Band gaps calculated for crystals that contain iodine

The following table contains band gaps for 9 crystals that contain iodine. The values were calculated with GPAW at the GLLB-SC level. All crystal structures had first been relaxed with PBE+D3(BJ) before the values were calculated. Unlike the other values, the mean atomic mass follows from the chemical formula.

```
crystal	structure	mean atomic mass (u)	band gap (eV)
As2Te2ICl	P3m1	95	1.2
ScI3	P-31m	106	3.4
AsI3	P-31m	114	3.0
CdHg3I3Br5	Pmm2	125	2.3
SbI3	P-31m	126	2.8
BiSbI6	P312	137	2.9
MgPb3I8	P2/m	138	3.9
BiI3	P-31m	147	3.6
PbI2	P3m1	154	3.7
```

Among the crystals listed, MgPb3I8 has the largest band gap, at 3.9 eV, and As2Te2ICl the smallest, at 1.2 eV. The band gap is mostly larger where the mean atomic mass is higher. Against this trend, the band gap of SbI3 (2.8 eV) is smaller than that of ScI3 (3.4 eV), even though the mean atomic mass of SbI3 (126 u) is higher than that of ScI3 (106 u). The band gap does not follow a single direction down the group in the series AsI3 3.0 eV, SbI3 2.8 eV, BiI3 3.6 eV, where all other elements are kept the same.